Calculated Young's modulus, density of states near the Fermi level, Debye temperature and density for 9 crystals of space group P6_3/mmc are given in the table. The calculations used PBEsol as implemented in the unnamed plane-wave code.

| crystal | Young's modulus (GPa) | DOS within 0.2 eV of the Fermi level (states/eV per atom) | elastic Debye temperature (K) | density (g/cm³) |
|---|---|---|---|---|
| V2AlN | 333.46 | 0.7 | 753 | 5.2 |
| Ti2RuC | 207.54 | 0.7 | 480 | 7.0 |
| Mn3Si | 172.05 | 1.4 | 444 | 7.3 |
| Nb2RuC | 232.51 | 0.6 | 431 | 9.2 |
| Zr2RuC | 214.58 | 0.7 | 428 | 8.1 |
| Nb2SbC | 213.21 | 0.6 | 412 | 8.5 |
| Hf2RuC | 246.79 | 0.6 | 364 | 13.2 |
| YGaPt2 | 129.82 | 0.5 | 249 | 12.5 |
| ThCd3 | 54.34 | 0.5 | 165 | 9.9 |

Crystals with a higher Debye temperature tend to have a lower density, although the trend is not strict. Compare Hf2RuC with ThCd3. The Debye temperature is 364 K for Hf2RuC and 165 K for ThCd3, so it is higher for Hf2RuC, yet the density of Hf2RuC, 13.2 g/cm³, is higher than the 9.9 g/cm³ of ThCd3. At the upper end of the Debye temperature values is V2AlN with 753 K. At the lower end is ThCd3 with 165 K.